Below are 11 crystals that contain selenium with their bulk modulus, mean nearest-neighbour distance and longitudinal speed of sound. The values come from calculations with PET-OMAD-S, run in UPET 0.3.1.

| crystal | structure | bulk modulus (GPa) | mean nearest-neighbour distance (Å) | longitudinal speed of sound (km/s) |
|---|---|---|---|---|
| Au2HgSnSe3S | Cm | 34.3 | 2.4468 | 2.5 |
| Zn2CdSe2S | I-4m2 | 62.3 | 2.4265 | 4.3 |
| Na2ZnSnSe3S | Cm | 32.6 | 2.5450 | 3.4 |
| SiSe2 | P4_12_12 | 17.9 | 2.2749 | 3.1 |
| Zn7Te6Se | R-3m | 63.1 | 2.7845 | 3.7 |
| ZnCuSe2 | R3m | 68.6 | 2.3753 | 4.0 |
| Sr4Se3S | Pm-3m | 47.8 | 3.0711 | 4.4 |
| Mg2PbSe2S | Cmc2_1 | 31.9 | 2.5354 | 3.0 |
| ZnAlInSe4 | I-4 | 36.1 | 2.4467 | 3.6 |
| Mg4Se3S | Pm-3m | 67.1 | 2.6928 | 5.7 |
| Sn4TeSeS6 | R3m | 36.7 | 2.6182 | 3.7 |

Of these crystals, Mg4Se3S has the highest longitudinal speed of sound, at 5.7 km/s. Au2HgSnSe3S has the lowest longitudinal speed of sound, at 2.5 km/s. Most pairs of crystals follow one pattern. The one with the higher longitudinal speed of sound also has the higher bulk modulus. An exception is SiSe2. It has a higher longitudinal speed of sound than Au2HgSnSe3S (3.1 km/s and 2.5 km/s), yet a lower bulk modulus (17.9 GPa and 34.3 GPa). Crystals that contain tin, 3 of them, have a mean longitudinal speed of sound of 3.2 km/s. The remaining ones have a mean of 4.0 km/s.